### Crystals of four elements: minimum optical phonon frequency, maximum zone-centre phonon frequency without LO shift and volume per atom

This memo reports minimum optical phonon frequency, maximum zone-centre phonon frequency without LO shift and volume per atom for 9 crystals of four elements. All values come from PBE calculations in VASP.

```
crystal     structure  min. optical phonon at Γ (cm⁻¹)  max. phonon at Γ, no LO shift (cm⁻¹)  volume per atom (Å³)
AlIn4SbP4          Cm                             40.3                                 399.1                  26.9
YPbPSe         P4/mmm                             35.5                                 177.2                  26.1
Cs2RbYF6        Fm-3m                            -73.6                                 465.4                  23.5
ScAlInN3         Imm2                           -155.0                                 586.0                  11.1
Zn5Te2SeS2      I-4m2                             39.9                                 284.1                  24.4
CsScHf2O6      P4/mmm                           -263.7                                 838.3                  13.9
La2TiZnO6         R-3                            -41.7                                 681.6                  12.6
YScBN3           P3m1                           -516.6                                 691.0                  10.5
YAlSi2O7         C2/m                             54.6                                 999.0                  11.3
```

AlIn4SbP4 tops the table in volume per atom with 26.9 Å³. YScBN3 sits at the bottom with 10.5 Å³. The maximum zone-centre phonon frequency without LO shift and the volume per atom mostly move in opposite directions across the table. One exception is CsScHf2O6 compared with ScAlInN3. Its maximum zone-centre phonon frequency without LO shift is higher (838.3 cm⁻¹ against 586.0 cm⁻¹), while its volume per atom is larger (13.9 Å³ against 11.1 Å³). YAlSi2O7 also breaks the pattern. It has the higher maximum zone-centre phonon frequency without LO shift (999.0 cm⁻¹ against 691.0 cm⁻¹ for YScBN3), yet its volume per atom is larger (11.3 Å³ against 10.5 Å³). The mean volume per atom is 11.8 Å³ over the 3 crystals that contain scandium and 20.8 Å³ over the others. Negative numbers in the frequency column mark imaginary phonon modes, and an imaginary mode indicates that this form of the structure is not stable.